The following entries cover 10 crystals of space group I-4. Their band gaps are calculated values, obtained with HSE06@PBE in GPAW. Before these calculations, the structures were relaxed with PBE. Unlike the other columns, the mean atomic mass comes from the formula rather than from the calculations.

| crystal | band gap (eV) | mean atomic mass (u) |
|---|---|---|
| NaLiB2O4 | 8.5 | 14 |
| SiO2 | 7.4 | 20 |
| CsP4F13 | 6.2 | 28 |
| Sr2WMoO8 | 5.7 | 49 |
| LiAlSi2N4 | 4.6 | 18 |
| ZrSi2GeO8 | 3.9 | 29 |
| ZrSi4GeN8 | 3.6 | 28 |
| K2ZnSiSe4 | 3.1 | 61 |
| AlGa4P5 | 2.4 | 46 |
| Al4GaAs5 | 2.1 | 55 |

On the whole, the band gap is smaller where the mean atomic mass is higher. Compared with ZrSi4GeN8, Sr2WMoO8 has the higher mean atomic mass (49 u against 28 u) and yet the larger band gap (5.7 eV against 3.6 eV).

The 4 crystals that contain oxygen have a mean band gap of 6.4 eV, against 3.7 eV for the others. At one end of the range stands NaLiB2O4, with a band gap of 8.5 eV. At the other stands Al4GaAs5, with 2.1 eV. These calculations say nothing about whether each crystal can be prepared, and some of them exist only on paper.